The following table gives calculated values of the band gap and electron affinity for 10 films with (11-20) faces. All calculations were carried out with PBEsol in GPAW.

```
crystal          crystal structure             film  band gap (eV)  electron affinity (eV)
CdZnS2(11-20)                 P3m1            3.9 Å          2.662                    3.60
NaInS2(11-20)                 R-3m            3.8 Å          2.609                    3.23
MgZnO2(11-20)                  R3m            6.5 Å          2.064                    3.57
SiGeSn(11-20)                 P3m1  8.3 Å, H-capped          0.994                    3.51
AlGa3Sb4(11-20)               P3m1            8.6 Å          0.920                    3.97
GeSn(11-20)                   P3m1  6.5 Å, H-capped          0.892                    3.77
GaInSbP(11-20)                 R3m            8.4 Å          0.880                    3.85
In3AsPN(11-20)                P3m1            8.0 Å          0.608                    4.51
Al3AsN2(11-20)                P3m1            4.9 Å          0.402                    4.26
SiC2(11-20)                  P-3m1            4.4 Å          0.172                    4.62
```

The electron affinity and the band gap largely ran against each other: a larger electron affinity usually came with a smaller band gap. An exception was found in CdZnS2(11-20) and SiGeSn(11-20). Although the electron affinity was larger for CdZnS2(11-20) (3.60 eV) than for SiGeSn(11-20) (3.51 eV), the band gap of CdZnS2(11-20) was larger: 2.662 eV against 0.994 eV. Of all the crystals listed, CdZnS2(11-20) had the largest band gap and SiC2(11-20) the smallest.